All values below are calculated results, not measurements: formation energy and lattice parameter a of 6 crystals of space group P-43m that contain antimony, obtained with PBE using SIESTA.

```
crystal	formation energy (eV/atom)	a (Å)
Ga4SbAs3	-0.2921	5.9020
Ga4Sb3P	-0.1824	6.0746
Ga4Sb3As	-0.2013	6.1325
In4Sb3N	0.0801	6.2604
Ga3InSb4	-0.1458	6.3594
GaIn3Sb4	-0.1326	6.5612
```

Lattice parameter a ranges from 5.9020 Å for Ga4SbAs3 to 6.5612 Å for GaIn3Sb4. There is a positive tendency between formation energy and lattice parameter a. Where the formation energy is higher, the lattice parameter a is mostly larger too. Compare Ga4Sb3P with Ga4Sb3As: formation energy -0.1824 eV/atom against -0.2013 eV/atom, so Ga4Sb3P has the higher formation energy. Its lattice parameter a, 6.0746 Å, is still smaller than the 6.1325 Å of Ga4Sb3As. 3 of the crystals contain indium. Their mean lattice parameter a is 6.3937 Å, compared with 6.0364 Å for the rest.